Calculated values of distance to the site's neighbours, change in volume per atom and substitution energy are given below for 9 point defects in crystals that contain silicon. All calculations used PET-OMAD-S and were run in UPET.

```
crystal,crystal structure,defect,mean distance to neighbours (Å),change in volume (%),substitution energy (eV)
TaSi3C4,P3m1,"N-doped, cell of 32 atoms",1.9335,-0.8,-1.2
Si7SnC8,F-43m,"Sb-doped, cell of 32 atoms",2.0962,2.5,2.9
Si9Ge,R3m,"As-doped, cell of 30 atoms",2.4311,0.4,0.5
Si3Ge3Sn2,Cm,"P-doped, cell of 32 atoms",2.5118,-0.4,0.2
RuSi,CsCl type,"Ga-doped, cell of 32 atoms",2.5621,0.4,0.4
Mo5Si3,I4/mcm,"Ge-doped, cell of 48 atoms",2.5773,0.3,0.9
Si3Ge2,R-3m,"Bi-doped, cell of 30 atoms",2.6745,2.6,1.4
TiVSiGe,Pm,"Zn-doped, −0.8% biaxial strain in the (010) plane, cell of 24 atoms",2.7290,-0.1,0.3
TiTaSi4,Amm2,"Sn-doped, cell of 30 atoms",2.7977,3.0,4.4
```

Sn-doped TiTaSi4 shows the highest substitution energy in the table, at 4.4 eV, whilst N-doped TaSi3C4 shows the lowest, at -1.2 eV. A higher substitution energy tends to go with a larger change in volume per atom, although not in every case. Ge-doped Mo5Si3 and Ga-doped RuSi are an exception: the substitution energy of Ge-doped Mo5Si3 is higher (0.9 eV against 0.4 eV), but its change in volume per atom of 0.3 % is smaller than that of Ga-doped RuSi (0.4 %).

Only neutral defects are considered. Their energies assume exchange of atoms with the pure elements.